In the following table, 11 crystals that contain sodium are compared by their volume per atom and minimum direct gap, as calculated with PBEsol in the unnamed plane-wave code.

| crystal | volume per atom (Å³) | minimum direct gap (eV) |
|---|---|---|
| NaTaSO2 (P4/mmm) | 15.179 | 1.4 |
| Na4HgAs2 (R-3m) | 27.912 | 0.7 |
| Na3Y2ScO6 (C2/m) | 12.972 | 4.5 |
| Na2PS3 (C2/m) | 22.491 | 3.0 |
| Na2Be2O3 (P2_1/c) | 8.970 | 4.3 |
| Na2SnO2 (P2_12_12_1) | 16.350 | 2.4 |
| NaNbO3 (R3c) | 11.929 | 2.7 |
| NaLaTa2O7 (I-4m2) | 14.618 | 2.5 |
| Na8Ti3SnO12 (C2) | 11.237 | 3.0 |
| Na2TiO3 (C2/c) | 10.901 | 3.4 |
| Na4GeO4 (P-1) | 13.582 | 3.0 |

Crystals with a larger volume per atom generally have a smaller minimum direct gap. Against this tendency, the minimum direct gap of Na2PS3 is larger than that of NaLaTa2O7, 3.0 eV as opposed to 2.5 eV, even though Na2PS3 has the larger volume per atom of the two (22.491 Å³ as opposed to 14.618 Å³). Of the crystals listed, Na4HgAs2 has the largest volume per atom, at 27.912 Å³, and Na2Be2O3 has the smallest, at 8.970 Å³.